# Results for crystals that contain oxygen: band gap and formation energy

The table below contains 15 crystals that contain oxygen, together with their band gap and formation energy as calculated in Quantum ESPRESSO with PBE.

```
crystal     structure  band gap (eV)  formation energy (eV/atom)
ZnCdO2           P3m1          0.000                     -1.1549
MgAg2SiO4       P-3m1          0.000                     -1.2551
TiIrRu2O8        P2/m          0.000                     -1.4281
NbIr2MoO8          Pm          0.000                     -1.4856
Nb3S2O2            Pm          0.000                     -1.4886
MnO2            Fd-3m          0.613                     -1.6417
Mg2Zn2GeO5        R3m          0.732                     -1.7070
ZrSn3O8          P3m1          2.122                     -1.7179
Rb2ScTa2O8     P4/mmm          0.000                     -2.3031
TiWO4            C2/m          0.000                     -2.4072
CsScWMoO8        P3m1          3.831                     -2.4911
SrSc2TiO6         R32          2.268                     -3.0900
ZrTiO4         Pmc2_1          2.846                     -3.1590
Hf3TiO8         P-43m          3.418                     -3.3799
La5ScO9            R3          3.828                     -3.3898
```

Of all crystals listed, ZnCdO2 has the highest formation energy (-1.1549 eV/atom), while La5ScO9 has the lowest (-3.3898 eV/atom). Crystals with a larger band gap tend to have a lower formation energy. The tendency does not hold for every pair. For MnO2, the band gap is larger than for TiWO4 (0.613 eV and 0.000 eV), but the formation energy is higher (-1.6417 eV/atom and -2.4072 eV/atom). For the 4 crystals that contain scandium, the formation energy averages -2.8185 eV/atom. The other crystals average -1.8932 eV/atom. For CsScWMoO8 and La5ScO9, the band gap is nearly equal (3.831 eV and 3.828 eV), while the formation energy differs markedly (-2.4911 eV/atom and -3.3898 eV/atom).

With PBE, calculated band gaps are generally smaller than the measured ones.